**Calculated transverse speed of sound, bulk modulus and shear modulus of crystals that contain arsenic**

The table below gives the transverse speed of sound, bulk modulus and shear modulus of 7 crystals that contain arsenic. All values come from RPBE calculations carried out in VASP 6.6.1.

| crystal | structure | transverse speed of sound (km/s) | bulk modulus (GPa) | shear modulus (GPa) |
|---|---|---|---|---|
| GaAs | zinc blende | 2.77 | 51.3 | 37.7 |
| Ga3AlAs4 | P-43m | 2.93 | 57.7 | 39.3 |
| Ga3BAs4 | P-43m | 3.10 | 66.9 | 48.1 |
| NbAs | I4_1md | 3.31 | 153.8 | 84.2 |
| RuAs2 | Pnnm | 3.58 | 142.3 | 102.2 |
| Al3As2P | I-4m2 | 3.66 | 68.6 | 42.0 |
| Al4AsP3 | P-43m | 4.16 | 75.1 | 45.1 |

The transverse speed of sound spans a range from 2.77 km/s for GaAs to 4.16 km/s for Al4AsP3. Crystals with a higher transverse speed of sound mostly have a higher bulk modulus as well. One exception concerns Al3As2P and NbAs: Al3As2P has the higher transverse speed of sound, 3.66 km/s compared with 3.31 km/s, but its bulk modulus, 68.6 GPa, is lower than the 153.8 GPa of NbAs. The mean transverse speed of sound is 2.93 km/s among the 3 crystals that contain gallium and 3.68 km/s among the others.